**Crystals of four elements: calculated density, degree of spin polarisation near the Fermi level and mean nearest-neighbour distance**

Calculated values of the density, degree of spin polarisation near the Fermi level and mean nearest-neighbour distance are reported here for 13 crystals of four elements. All calculations were carried out in VASP at the LDA level.

```json
[
  {"crystal": "Sr2CuWO6", "structure": "Fm-3m", "density (g/cm³)": 7.2, "degree of spin polarisation (%)": 57.45, "mean nearest-neighbour distance (Å)": 2.09},
  {"crystal": "NaTiSeS", "structure": "Pmm2", "density (g/cm³)": 3.1, "degree of spin polarisation (%)": 46.23, "mean nearest-neighbour distance (Å)": 2.43},
  {"crystal": "NdZnSbO", "structure": "P4/nmm", "density (g/cm³)": 7.5, "degree of spin polarisation (%)": 95.78, "mean nearest-neighbour distance (Å)": 2.49},
  {"crystal": "Fe3CoNiPd", "structure": "P4mm", "density (g/cm³)": 9.5, "degree of spin polarisation (%)": 64.92, "mean nearest-neighbour distance (Å)": 2.42},
  {"crystal": "Mn2Co4GeSb", "structure": "R-3m", "density (g/cm³)": 9.5, "degree of spin polarisation (%)": 24.95, "mean nearest-neighbour distance (Å)": 2.41},
  {"crystal": "SrMnSO2", "structure": "P4/mmm", "density (g/cm³)": 5.1, "degree of spin polarisation (%)": 73.95, "mean nearest-neighbour distance (Å)": 2.16},
  {"crystal": "Sr2TiMnS6", "structure": "Fm-3m", "density (g/cm³)": 4.0, "degree of spin polarisation (%)": 27.34, "mean nearest-neighbour distance (Å)": 2.46},
  {"crystal": "HfTi2CrN4", "structure": "P2/m", "density (g/cm³)": 8.4, "degree of spin polarisation (%)": 12.54, "mean nearest-neighbour distance (Å)": 2.09},
  {"crystal": "Hf2NbCr2N5", "structure": "R3m", "density (g/cm³)": 10.6, "degree of spin polarisation (%)": 14.16, "mean nearest-neighbour distance (Å)": 2.11},
  {"crystal": "HfTiFe2O6", "structure": "R3", "density (g/cm³)": 7.3, "degree of spin polarisation (%)": 85.74, "mean nearest-neighbour distance (Å)": 1.94},
  {"crystal": "Sr2TiMnSe6", "structure": "Fm-3m", "density (g/cm³)": 5.5, "degree of spin polarisation (%)": 13.93, "mean nearest-neighbour distance (Å)": 2.60},
  {"crystal": "Mn2Al2SnPb", "structure": "P4mm", "density (g/cm³)": 8.1, "degree of spin polarisation (%)": 66.26, "mean nearest-neighbour distance (Å)": 2.58},
  {"crystal": "Sr2CuWO6", "structure": "I4/m", "density (g/cm³)": 7.2, "degree of spin polarisation (%)": 19.69, "mean nearest-neighbour distance (Å)": 2.05}
]
```

For NdZnSbO a degree of spin polarisation near the Fermi level of 95.78 % was obtained, the highest in the set, and for HfTi2CrN4 one of 12.54 %, the lowest. The degree of spin polarisation near the Fermi level does not follow the density in any clear way here. A clear difference in degree of spin polarisation near the Fermi level is found between HfTiFe2O6 (85.74 %) and Sr2CuWO6 (I4/m) (19.69 %), despite a nearly identical density of 7.3 g/cm³ and 7.2 g/cm³. No conclusion can be drawn from such calculations as to whether each of these crystals can be made, and some have been described only on paper.